## Results for crystals of two elements: Fermi velocity, maximum atomic spin moment and density of states near the Fermi level

The values in this table were calculated, not taken from elsewhere: Fermi velocity, maximum atomic spin moment and density of states near the Fermi level for 6 crystals of two elements, from PBE runs in FLEUR. All structures had been relaxed with rev-vdW-DF2 first, and the calculations here were done on those. The mean atomic mass did not need a calculation and simply followed from the chemical formula.

```
crystal,mean Fermi velocity (×10⁵ m/s),mean atomic mass (u),max. spin moment of an atom (μB),DOS within 0.2 eV of the Fermi level (states/eV per atom)
FeI2 (P-3m1),1.11,103.21,3.39,1.009
FeBr2 (CdI2 type),1.38,71.88,3.49,0.878
FeCl2 (P-3m1),1.59,42.25,3.52,0.759
FeTe2 (CdI2 type),2.45,103.68,1.21,1.139
FeBr2 (P-3m1),1.37,71.88,3.48,0.879
FeI2 (CdI2 type),1.11,103.21,3.40,1.007
```

Ordering the table by density of states near the Fermi level gave precisely the reverse sequence of ordering it by maximum atomic spin moment. Down one group, the density of states near the Fermi level increased at each step, as the series FeCl2 0.759 states/eV per atom, FeBr2 (P-3m1) 0.879 states/eV per atom, FeI2 (P-3m1) 1.009 states/eV per atom showed. FeTe2 had the highest density of states near the Fermi level in the table (1.139 states/eV per atom), and FeCl2 had the lowest density of states near the Fermi level (0.759 states/eV per atom).